### Crystals of space group C2/m, with volume per atom, formation energy and band gap

Given below are volume per atom, formation energy and band gap of 10 crystals of space group C2/m, as calculated with PBEsol+D3(BJ) using SIESTA.

| crystal | volume per atom (Å³) | formation energy (eV/atom) | band gap (eV) |
|---|---|---|---|
| Bi4AsTe4Br | 31.002 | -0.25 | 0.00 |
| CsAg3S2 | 22.006 | -0.55 | 0.48 |
| ZnCdCl4 | 21.824 | -1.24 | 3.82 |
| CsCu3S2 | 17.808 | -0.60 | 0.76 |
| In2Ge2O7 | 13.041 | -1.73 | 1.80 |
| In2Si2O7 | 11.966 | -2.39 | 2.74 |
| Ga2O3 | 10.508 | -1.99 | 2.13 |
| Bi4AsSe4Br | 27.631 | -0.36 | 0.00 |
| Al2O3 | 9.284 | -3.12 | 4.61 |
| BiSbTe2Se | 29.954 | -0.26 | 0.00 |

A tendency is seen: as the formation energy rises, the volume per atom mostly rises with it. The trend is not followed by CsCu3S2 and ZnCdCl4. The formation energy of CsCu3S2 is higher (-0.60 eV/atom, against -1.24 eV/atom for ZnCdCl4), while the volume per atom of CsCu3S2, at 17.808 Å³, is smaller than the 21.824 Å³ of ZnCdCl4. Bi4AsTe4Br has the highest formation energy in the table, at -0.25 eV/atom. Al2O3 has the lowest, at -3.12 eV/atom. Band gaps calculated with PBEsol+D3(BJ) are usually smaller than measured ones.